The 8 crystals of three elements in the following table are characterised by their net spin moment per atom, elastic constant C11 and Young's modulus, each value being the result of a calculation with LDA in the unnamed plane-wave code.

| crystal | structure | net moment per atom (μB) | C11 (GPa) | Young's modulus (GPa) |
|---|---|---|---|---|
| Sc2AlCo | P4/mmm | 0.0 | 152 | 112.93 |
| Sc2GaCo | P4/mmm | 0.0 | 158 | 116.54 |
| Mn3Ge2Sn | P6/mmm | 0.9 | 282 | 231.98 |
| Mn4Co3Ni | P4/mmm | 2.0 | 318 | 270.94 |
| Mn4FeCo3 | P4/mmm | 1.8 | 328 | 277.84 |
| FeCo2Ni | P4/mmm | 1.5 | 330 | 301.13 |
| LaFeO3 | cubic perovskite | 0.5 | 357 | 258.51 |
| FeNiPt2 | P4/mmm | 1.1 | 381 | 295.31 |

Comparing the net spin moment per atom with the Young's modulus, one finds that the two mostly rise together, a larger net spin moment per atom going with a higher Young's modulus in most of the table. Compare Mn4Co3Ni and FeCo2Ni. Although the net spin moment per atom of Mn4Co3Ni is larger (2.0 μB against 1.5 μB), its Young's modulus (270.94 GPa) is lower than the 301.13 GPa of FeCo2Ni.